# Memo on volume per atom, formation energy and density of crystals of space group P-62m

I ran PET-MAD-S 1.6+D3(BJ) calculations in UPET 0.3.1 for 6 crystals of space group P-62m and collected their volume per atom, formation energy and density in the table below.

| crystal | volume per atom (Å³) | formation energy (eV/atom) | density (g/cm³) |
|---|---|---|---|
| K5NaS3 | 30.983 | -1.18 | 1.874 |
| K5LiS3 | 30.350 | -1.26 | 1.815 |
| K5CuS3 | 30.717 | -1.08 | 2.134 |
| CaAgP | 19.447 | -0.91 | 5.093 |
| CaLiP | 19.004 | -1.23 | 2.272 |
| SrLi2HfGe2 | 19.803 | -0.57 | 5.943 |

I find the highest density for SrLi2HfGe2, 5.943 g/cm³, and the lowest density for K5LiS3, 1.815 g/cm³. In general, a higher formation energy goes with a higher density in this set, with some exceptions. One exception is K5NaS3: its formation energy is higher than that of CaLiP (-1.18 eV/atom against -1.23 eV/atom), yet its density is lower (1.874 g/cm³ against 2.272 g/cm³). Taking only the 3 crystals that contain potassium, I get a mean density of 1.941 g/cm³, compared with 4.436 g/cm³ for all other entries.